Crystals of four elements: Poisson's ratio, density and volume per atom

Here are calculated values for 12 crystals of four elements, covering Poisson's ratio, density and volume per atom, obtained with MACE-MPA-0 using MACE 0.3.16.

```
crystal      structure  Poisson's ratio  density (g/cm³)  volume per atom (Å³)
LaYRu4P4          C2/m            0.271            7.622                  16.5
Ca6Sb2AsN        Fm-3m            0.276            3.492                  27.2
AlGa3Sb2As2       Amm2            0.277            4.906                  26.6
Sc2TeSeO            P1            0.288            5.151                  20.1
Zr4VCr2N7         C2/m            0.289            6.741                  10.9
YGa2BiO6            R3            0.305            7.255                  12.2
Al3CuP2Se2       P-4m2            0.312            3.517                  21.5
Cs2Cd2I5Br      I4/mmm            0.313            4.657                  43.0
TaNbIn2O8           P2            0.326            6.942                  12.6
VTl3Se3S           R3m            0.327            6.665                  29.1
HfTaPb2O6        Fm-3m            0.330           10.284                  14.0
Ca2TiSnO6         Pmm2            0.345            4.351                  13.1
```

There is no obvious connection between the Poisson's ratio and the volume per atom across these crystals. Looking at the Poisson's ratio, the extremes are Ca2TiSnO6 at 0.345 and LaYRu4P4 at 0.271. The mean Poisson's ratio is 0.319 over the 5 crystals that contain oxygen and 0.295 over the others.